## Films that contain copper: surface energy and mean nearest-neighbour distance

For 14 films that contain copper, the surface energy and mean nearest-neighbour distance were calculated with MEAM, using LAMMPS, and are listed in the table.

\begin{tabular}{lrrrr}
\hline
crystal & crystal structure & film & surface energy (J/m²) & mean nearest-neighbour distance (Å) \\
\hline
Cu2Pt(100) & C2/m & 15.8 Å & 1.938 & 2.564 \\
Ni3Cu(100) & I4/mmm & 3.5 Å & 1.732 & 2.442 \\
Cu3Pt(010) & C2/m & 5.4 Å & 1.692 & 2.480 \\
NiCu(11-20) & R-3m & 8.8 Å & 1.652 & 2.458 \\
CuPd3(100) & I4/mmm & 7.6 Å & 1.649 & 2.608 \\
CoCu(10-10) & NiAs type & 8.6 Å & 1.559 & 2.467 \\
NiCu2(100) & Immm & 3.7 Å & 1.540 & 2.430 \\
Co3Cu2(001) & Immm & 19.0 Å & 1.539 & 2.472 \\
CuPd(110) & CsCl type & 6.3 Å & 1.516 & 2.506 \\
Cu4Pd(010) & I4/m & 3.7 Å & 1.420 & 2.445 \\
Cu4Pt(001) & Immm & 6.5 Å & 1.364 & 2.501 \\
Cu3Pd(111) & Cu3Au type & 8.6 Å & 1.292 & 2.512 \\
Cu5Pt(010) & Cmmm & 21.5 Å & 1.274 & 2.561 \\
CoCu2(0001) & P-3m1 & 12.7 Å & 1.238 & 2.523 \\
\hline
\end{tabular}

Among these crystals, Cu2Pt(100) has the highest surface energy (1.938 J/m²) and CoCu2(0001) the lowest (1.238 J/m²). The surface energy does not follow the mean nearest-neighbour distance in any clear way across this set. A similar mean nearest-neighbour distance does not mean a similar surface energy. For Cu2Pt(100) and Cu5Pt(010), the mean nearest-neighbour distance is 2.564 Å and 2.561 Å, while the surface energy is 1.938 J/m² and 1.274 J/m².